Calculated mean nearest-neighbour distance, density and formation energy of crystals that contain hydrogen

Calculations with PET-OMat-S in UPET 0.3.1 were carried out for 14 crystals that contain hydrogen, and the resulting mean nearest-neighbour distance, density and formation energy are tabulated below. The mean atomic mass is not a result of the calculations but follows directly from the chemical formula.

```
crystal             mean nearest-neighbour distance (Å)  mean atomic mass (u)  density (g/cm³)  formation energy (eV/atom)
Zn2NiH4 (Cmmm)                                   1.6943                    28             5.59                        0.14
BaInCuH6 (F-43m)                                 1.9461                    36             4.51                       -0.05
LiAg3Pt2H4 (C2)                                  1.8322                    72            10.24                       -0.06
BaGaCuH6 (F-43m)                                 1.9695                    31             4.29                       -0.08
SrLi2CdH6 (P4/mmm)                               1.9609                    22             3.70                       -0.11
Mg3PH3 (Pm-3m)                                   2.4112                    15             1.58                       -0.14
Li4GaH4 (I4/m)                                   1.9690                    11             1.91                       -0.24
CaHfH6 (R-3m)                                    1.9925                    28             6.05                       -0.31
Ti4H5 (P-42m)                                    1.8856                    22             3.97                       -0.41
Ca3ReH7 (P6_3/mmc)                               1.9772                    28             3.62                       -0.47
CaNiGeH (P4/nmm)                                 2.3346                    43             4.66                       -0.52
Ti2HC (R-3m)                                     2.1339                    27             4.52                       -0.72
Ca2PH (P3m1)                                     2.5335                    28             1.89                       -0.83
Na6HS2Cl (C2)                                    2.4899                    24             1.51                       -0.95
```

A tendency can be seen in the table: where the formation energy is higher, the mean nearest-neighbour distance is usually smaller. Exceptions do occur. For BaGaCuH6, a formation energy of -0.08 eV/atom is found together with a mean nearest-neighbour distance of 1.9695 Å, and for Ti4H5, a formation energy of -0.41 eV/atom together with a mean nearest-neighbour distance of 1.8856 Å. Thus BaGaCuH6 has the higher formation energy, but its mean nearest-neighbour distance is larger. Likewise, the tendency is not followed by Mg3PH3 and Ca3ReH7. For Mg3PH3, a formation energy of -0.14 eV/atom is found, against -0.47 eV/atom for Ca3ReH7, while the mean nearest-neighbour distance of Mg3PH3 (2.4112 Å) is larger than that of Ca3ReH7 (1.9772 Å). The largest mean nearest-neighbour distance in the table is found for Ca2PH, at 2.5335 Å, and the smallest mean nearest-neighbour distance for Zn2NiH4, at 1.6943 Å.